Crystals that contain arsenic and their calculated longitudinal speed of sound and minimum optical phonon frequency

These 7 crystals that contain arsenic are listed with their longitudinal speed of sound and minimum optical phonon frequency, which we calculated with PET-OMat-S in UPET.

| crystal | longitudinal speed of sound (km/s) | min. optical phonon at Γ (cm⁻¹) |
|---|---|---|
| Li4Mn4As3P (P4mm) | 4.90 | 45 |
| LaZn2GaAs (P4/nmm) | 3.80 | 37 |
| Al2Ga2SbAs3 (R3m) | 4.83 | 47 |
| In4SbAs2P (Amm2) | 3.86 | 31 |
| Ga2In2Sb3As (Pmm2) | 3.67 | 37 |
| Al4SbAs3 (Amm2) | 5.38 | 52 |
| AlGaAsN (I2_12_12_1) | 6.25 | 112 |

AlGaAsN has the highest longitudinal speed of sound in the table, 6.25 km/s, while Ga2In2Sb3As has the lowest, 3.67 km/s. As the minimum optical phonon frequency goes up, the longitudinal speed of sound mostly goes up with it. Take Ga2In2Sb3As and In4SbAs2P: the minimum optical phonon frequency is higher for Ga2In2Sb3As (37 cm⁻¹ against 31 cm⁻¹), but the longitudinal speed of sound is lower (3.67 km/s against 3.86 km/s).

Calculations like these do not tell us whether all of these crystals can actually be made. Some of them exist only on paper.